The distance to the site's neighbours and change in volume per atom of 8 point defects in crystals that contain selenium were computed at the PET-MAD-S 1.6 level with UPET. The table below collects the results.

```
crystal     crystal structure                      defect  mean distance to neighbours (Å)  change in volume (%)
ZrSiSe                 P4/nmm   I-doped, cell of 24 atoms                             2.97                  9.49
SnPb5Se2S4                 Cm  Bi-doped, cell of 36 atoms                             2.91                  0.15
Cu3Se2S                  Cmcm  Cl-doped, cell of 36 atoms                             2.50                  0.25
PdTeSe                   P3m1                       25% P                             2.52                 -2.10
Cu3SbSe4                I-42m                    8.33% Cd                             2.63                  2.55
BaCu2Se2               I4/mmm   P-doped, cell of 25 atoms                             2.29                 -0.62
SnPb2Se3                P-3m1   I-doped, cell of 24 atoms                             3.30                  2.65
GeSn2Te2Se                 Cm                     12.5% I                             3.25                  1.21
```

A larger change in volume per atom generally went together with a larger distance to the site's neighbours. I-doped ZrSiSe and I-doped SnPb2Se3 did not follow this tendency. I-doped ZrSiSe had the larger change in volume per atom of the two (9.49 % against 2.65 %), but its distance to the site's neighbours of 2.97 Å was smaller than the 3.30 Å of I-doped SnPb2Se3. I-doped SnPb2Se3 had the largest distance to the site's neighbours in the table (3.30 Å), and P-doped BaCu2Se2 had the smallest distance to the site's neighbours (2.29 Å). Averaged over the 3 crystals that contain tin, the distance to the site's neighbours was 3.15 Å. For the remaining crystals the mean was 2.58 Å.